Crystals of three elements and their calculated bulk modulus and longitudinal speed of sound

The table below lists 10 crystals of three elements with their bulk modulus and longitudinal speed of sound. All of these values come from PBEsol calculations run in the unnamed plane-wave code.

| crystal | structure | bulk modulus (GPa) | longitudinal speed of sound (km/s) |
|---|---|---|---|
| Mg2Cd3Te5 | I-4m2 | 39.1 | 3.35 |
| ZrTaCu2 | P-6m2 | 137.7 | 4.27 |
| TiMo2N | P4/nmm | 263.2 | 7.17 |
| Zr2N2O | I4/mmm | 156.6 | 6.97 |
| Pd5PtSi3 | Amm2 | 209.3 | 5.21 |
| PtSnS4 | Imma | 45.0 | 3.86 |
| GeSnO4 | P-42_1m | 205.2 | 7.25 |
| Rb4Br3Cl | Im-3m | 17.6 | 2.82 |
| TiAl6W | P4/mmm | 132.1 | 6.95 |
| NaNbO3 | R3c | 115.8 | 6.38 |

Roughly speaking, the crystals that have the higher longitudinal speed of sound are also the ones with the higher bulk modulus, though there are exceptions. Not every pair fits. For Zr2N2O the longitudinal speed of sound is 6.97 km/s and for Pd5PtSi3 it is 5.21 km/s, so Zr2N2O is ahead there. Its bulk modulus, however, is lower: 156.6 GPa for Zr2N2O, 209.3 GPa for Pd5PtSi3. Of all the crystals here, TiMo2N has the highest bulk modulus, at 263.2 GPa, and Rb4Br3Cl has the lowest, at 17.6 GPa.